# Films with (11-20) faces compared by ionisation energy, electron affinity and minimum direct gap

The table below lists the ionisation energy, electron affinity and minimum direct gap of 12 films with (11-20) faces, calculated with WC in GPAW. The geometries entering these calculations come from a prior relaxation with PBE.

| crystal | crystal structure | film | ionisation energy (eV) | electron affinity (eV) | minimum direct gap (eV) |
|---|---|---|---|---|---|
| Li2HfF6(11-20) | P-31m | 5.0 Å | 8.5 | 1.708 | 6.782 |
| ZnS(11-20) | wurtzite | 3.8 Å | 6.4 | 3.101 | 3.289 |
| CsRbH2(11-20) | R-3m | 4.4 Å | 3.2 | 0.777 | 2.411 |
| GaAlN2(11-20) | R3m | 6.3 Å | 5.8 | 3.837 | 2.119 |
| Zn2SeS(11-20) | R3m | 7.9 Å | 5.9 | 3.872 | 2.076 |
| GaP(11-20) | wurtzite | 7.8 Å | 5.5 | 3.782 | 1.979 |
| ZnTe(11-20) | wurtzite | 8.7 Å | 5.4 | 3.475 | 1.947 |
| Al2InSb2As(11-20) | P3m1 | 4.4 Å | 5.2 | 3.754 | 1.476 |
| Ga3AlN4(11-20) | P3m1 | 4.8 Å | 5.6 | 4.207 | 1.363 |
| K2PdC2(11-20) | P-3m1 | 10.4 Å | 2.7 | 1.514 | 1.137 |
| Ga2SbAs(11-20) | R3m | 6.4 Å | 4.8 | 4.572 | 0.482 |
| In2CS(11-20) | R3m | 9.6 Å | 4.7 | 4.459 | 0.222 |

The table suggests that the minimum direct gap generally follows the ionisation energy: crystals whose ionisation energy is higher mostly have a minimum direct gap that is larger too. Ga3AlN4(11-20) is one case that doesn't fit. Its ionisation energy of 5.6 eV is higher than the 3.2 eV of CsRbH2(11-20). Its minimum direct gap of 1.363 eV is smaller than the 2.411 eV of CsRbH2(11-20).